Crystals that contain sulfur and their density, volume per atom and band gap

The table lists 12 crystals that contain sulfur. For each, it gives the density, volume per atom and band gap. All values were calculated with PBEsol in VASP 6.6.1.

| crystal | density (g/cm³) | volume per atom (Å³) | band gap (eV) |
|---|---|---|---|
| TlAgS2 (I-42d) | 6.274 | 24.90 | 0.00 |
| KLiS (P6_3/mmc) | 1.945 | 22.22 | 2.78 |
| Hg4Te3S (I-42m) | 7.865 | 32.12 | 0.00 |
| AlCuSO (P2/m) | 4.443 | 12.95 | 0.41 |
| HfTiS4 (I4_1/amd) | 4.549 | 21.57 | 1.10 |
| Mg2ZnHgTe3S (Pmm2) | 5.165 | 29.31 | 0.53 |
| Zn4Se3S (P3m1) | 5.094 | 21.62 | 1.33 |
| CaZnSeS (R3m) | 3.423 | 26.25 | 1.56 |
| Ba3Sr3Ge2S2 (P-4m2) | 3.983 | 36.86 | 0.00 |
| CdCuS2 (R3m) | 4.856 | 20.52 | 0.00 |
| Y4MgZnS8 (F-43m) | 3.545 | 23.48 | 1.04 |
| Cr4FeCuS8 (F-43m) | 4.253 | 16.28 | 0.00 |

Among these crystals, Ba3Sr3Ge2S2 has the largest volume per atom. AlCuSO has the smallest one. The volume per atom and the density show no clear relation in this table. The density follows from two numbers. One is the mean atomic mass, in u. The other is the volume per atom, in Å³. Their ratio, times 1.6605, is the density in g/cm³.